For 10 crystals that contain germanium, volume per atom and density were calculated with PET-OMat-S, using UPET. The table gives the results.

| crystal | volume per atom (Å³) | density (g/cm³) |
|---|---|---|
| Mg8SiGe3 (Pm-3m) | 21.8 | 2.793 |
| Si2Ge3Sn3 (Cm) | 28.9 | 4.522 |
| ThGeO4 (I4_1/a) | 13.0 | 7.834 |
| SiGe2 (P6_3/mmc) | 18.0 | 5.343 |
| Ni4SiGe (Pmc2_1) | 11.4 | 8.120 |
| Si2Ge3Pb (Imm2) | 25.4 | 5.249 |
| CoSiGe (P4/nmm) | 14.0 | 6.315 |
| Ge3SnSe4 (C2/m) | 24.1 | 5.617 |
| CoPtSiGe (P4mm) | 13.9 | 10.597 |
| Mn3Co3Ge2 (Amm2) | 12.0 | 8.422 |

Crystals with a larger volume per atom mostly have a lower density. Against the trend, Si2Ge3Pb has a larger volume per atom than Mg8SiGe3, 25.4 Å³ against 21.8 Å³, and a density that is higher, 5.249 g/cm³ against 2.793 g/cm³. The larger volume per atom of Si2Ge3Pb would lower its density, but its atoms are heavier: 80.21 u on average, versus 36.70 u for Mg8SiGe3. Since density is mean atomic mass over volume per atom, this is what makes Si2Ge3Pb the denser crystal. The same break shows for CoPtSiGe against Ni4SiGe. With the larger volume per atom, 13.9 Å³ against 11.4 Å³, CoPtSiGe still has a density that is higher, 10.597 g/cm³ against 8.120 g/cm³. Despite more room per atom, CoPtSiGe is the denser one. Its atoms are heavier on average, 88.68 u compared with 55.91 u in Ni4SiGe, and since density is mean atomic mass divided by volume per atom, that settles it. Compare CoSiGe (volume per atom 14.0 Å³, density 6.315 g/cm³) with CoPtSiGe (volume per atom 13.9 Å³, density 10.597 g/cm³). Close in the first, clearly apart in the second. Of all entries, Si2Ge3Sn3 shows the largest volume per atom (28.9 Å³) and Ni4SiGe the smallest (11.4 Å³). Of the crystals listed, 3 contain cobalt. For them the volume per atom averages 13.3 Å³. The remaining crystals average 20.4 Å³.